Crystals that contain mercury: formation energy and mean nearest-neighbour distance

Calculations with PET-OMat-S in UPET gave the formation energy and mean nearest-neighbour distance listed here for 13 crystals that contain mercury.

| crystal | formation energy (eV/atom) | mean nearest-neighbour distance (Å) |
|---|---|---|
| HgAsSe2 (R-3m) | -0.047 | 2.826 |
| Sr3Hg3As2P (P-6) | -0.647 | 3.042 |
| Ni2HgPb (P-6m2) | 0.096 | 2.673 |
| Zn3Hg2TeSe2S2 (Pm) | -0.433 | 2.485 |
| Ca2Hg2SeC (P-6) | -0.098 | 2.814 |
| HgSn2Te2Se (P3m1) | -0.228 | 3.070 |
| Zn2CdHg3Te3S3 (Cm) | -0.326 | 2.529 |
| Cd4HgSe5 (R3m) | -0.537 | 2.691 |
| NaSc3HgSb4 (P-43m) | -0.289 | 2.914 |
| HgPb5S6 (P-6m2) | -0.373 | 2.855 |
| YHg (rock salt) | -0.275 | 3.084 |
| Mg4Hg2Te4SeS (C2) | -0.693 | 2.691 |
| MgHg3S4 (Pm) | -0.441 | 2.535 |

No clear connection between the mean nearest-neighbour distance and the formation energy appears in these data.